# Effective electron mass, minimum direct gap and mean nearest-neighbour distance computed for crystals that contain fluorine

Below you will find 7 crystals that contain fluorine, each with its effective electron mass, minimum direct gap and mean nearest-neighbour distance as calculated in GPAW 26.7.0 with PW91.

| crystal | structure | electron mass (mₑ) | minimum direct gap (eV) | mean nearest-neighbour distance (Å) |
|---|---|---|---|---|
| Na2YTe2F | Cmmm | 0.4 | 1.3 | 2.74 |
| Rb4PdPtF12 | R-3m | 5.2 | 1.6 | 2.21 |
| LaH2F | P6/mmm | 1.9 | 2.5 | 2.37 |
| CsCdF3 | cubic perovskite | 0.4 | 4.3 | 2.46 |
| SrPbF4 | R-3m | 0.6 | 5.0 | 2.54 |
| BaSrF4 | R-3m | 0.5 | 6.7 | 2.57 |
| BaSrF4 | P4/mmm | 0.5 | 6.7 | 2.59 |

As a rough guide, the crystals whose mean nearest-neighbour distance is larger are mostly the ones whose effective electron mass is smaller. Compare BaSrF4 (R-3m) with CsCdF3: the mean nearest-neighbour distance is 2.57 Å for BaSrF4 (R-3m) and 2.46 Å for CsCdF3, so BaSrF4 (R-3m) has the larger mean nearest-neighbour distance. Even so, its effective electron mass of 0.5 mₑ is larger than the 0.4 mₑ of CsCdF3.